Computed band gap, mean nearest-neighbour distance and density for crystals that contain magnesium

What the table holds is the band gap, mean nearest-neighbour distance and density of 9 crystals that contain magnesium, and every value comes from a PBEsol+D3 calculation run in GPAW.

```
crystal,band gap (eV),mean nearest-neighbour distance (Å),density (g/cm³)
LiMgBi (half-Heusler),0.68,2.897,5.328
LiMgAs (half-Heusler),1.22,2.643,3.100
MgPbAs2 (P3m1),0.00,2.596,5.653
Mg2AsI (R3m),0.75,2.590,3.471
MgS (rock salt),2.76,2.578,2.731
Mg4Te2SeS (P-42m),1.76,2.548,3.472
MgZn2Se3 (P3m1),1.55,2.436,4.741
MgZn2S3 (P3m1),2.33,2.320,3.514
MgZnO2 (P4/mmm),1.64,2.106,5.381
```

Most of the time, the crystal with the larger band gap is the one with the smaller mean nearest-neighbour distance. Not every pair fits. With 2.76 eV, MgS has a larger band gap than MgZnO2 (1.64 eV), and still its mean nearest-neighbour distance of 2.578 Å is larger than that of MgZnO2, 2.106 Å. Nothing in the table has a mean nearest-neighbour distance above that of LiMgBi, 2.897 Å, or below that of MgZnO2, 2.106 Å.